# Minimum direct gaps of crystals that contain iodine

The table below covers 6 crystals that contain iodine. The minimum direct gaps in it were calculated with RPBE+D3, using GPAW. Just so it's clear, the relaxation of the structures was done earlier, with PBE+D3(BJ). You get the mean atomic mass straight from the formula, so it isn't a calculated result.

```
crystal    structure  minimum direct gap (eV)  mean atomic mass (u)
PbI2          P6_3mc                      2.3                 153.7
BiIO          P4/nmm                      1.9                 117.3
GaSbI3Cl3         P3                      2.0                  84.8
InSbI3Cl3         P3                      2.2                  90.5
SbAsI3Cl3         P3                      2.5                  85.5
BiSbI3Cl3         P3                      2.3                 102.2
```

Among these crystals, SbAsI3Cl3 has the largest minimum direct gap, 2.5 eV, while BiIO has the smallest, 1.9 eV. For minimum direct gap and mean atomic mass, there's no clear pattern across the table.